The following table holds calculated maximum atomic spin moment and density of states near the Fermi level for 17 iron-doped crystals. The calculations used PBEsol and were run in GPAW.

| crystal | crystal structure | defect | max. spin moment of an atom (μB) | DOS within 0.4 eV of the Fermi level (states/eV per atom) |
|---|---|---|---|---|
| Co3Ru | P6_3/mmc | Fe-doped, cell of 24 atoms | 2.499 | 1.39 |
| HfCo2 | cubic Laves | Fe-doped, cell of 24 atoms | 1.405 | 1.28 |
| TlNi2S2 | I4/mmm | Fe-doped, cell of 25 atoms | 1.877 | 0.88 |
| Co3NiSi4 | P4/mmm | Fe-doped, cell of 32 atoms | 0.907 | 0.64 |
| Ta3Ru | P4/mmm | Fe-doped, cell of 32 atoms | 0.801 | 0.58 |
| TiCrC2 | R-3m | Fe-doped, cell of 28 atoms | 1.467 | 0.54 |
| Nb2Cr2CN | P4mm | Fe-doped, cell of 24 atoms | 1.155 | 0.51 |
| TiMoN2 | P6_3/mmc | Fe-doped, cell of 32 atoms | 1.450 | 0.44 |
| LiPd2Sn | Heusler | Fe-doped, cell of 32 atoms | 2.000 | 0.43 |
| AlCu | R-3m | Fe-doped, cell of 32 atoms | 1.541 | 0.38 |
| Cu2Sb | P4/nmm | Fe-doped, cell of 24 atoms | 1.843 | 0.37 |
| CoPtO2 | R-3m | Fe-doped, cell of 28 atoms | 0.760 | 0.35 |
| Zn11Ir2 | I-43m | Fe-doped, cell of 26 atoms | 1.839 | 0.34 |
| TaNbAl6 | C2/m | Fe-doped, cell of 24 atoms | 2.649 | 0.33 |
| AlGa5Sb3As3 | R3 | Fe-doped, cell of 24 atoms | 2.684 | 0.25 |
| Si7Ge2SnC6 | Pm | Fe-doped, cell of 32 atoms | 2.146 | 0.18 |
| W3MoSi8 | Cmmm | Fe-doped, cell of 36 atoms | 1.358 | 0.15 |

- No crystal here exceeds Fe-doped AlGa5Sb3As3 in maximum atomic spin moment, and none falls below Fe-doped CoPtO2.
- The density of states near the Fermi level does not follow the maximum atomic spin moment in any recognisable way within this table.
- Averaged over the 3 crystals that contain aluminium, the maximum atomic spin moment is 2.291 μB. Over the remaining crystals it is 1.536 μB.
- Fe-doped TlNi2S2 and Fe-doped Cu2Sb have nearly the same maximum atomic spin moment, 1.877 μB and 1.843 μB, but clearly different density of states near the Fermi level: 0.88 states/eV per atom against 0.37 states/eV per atom.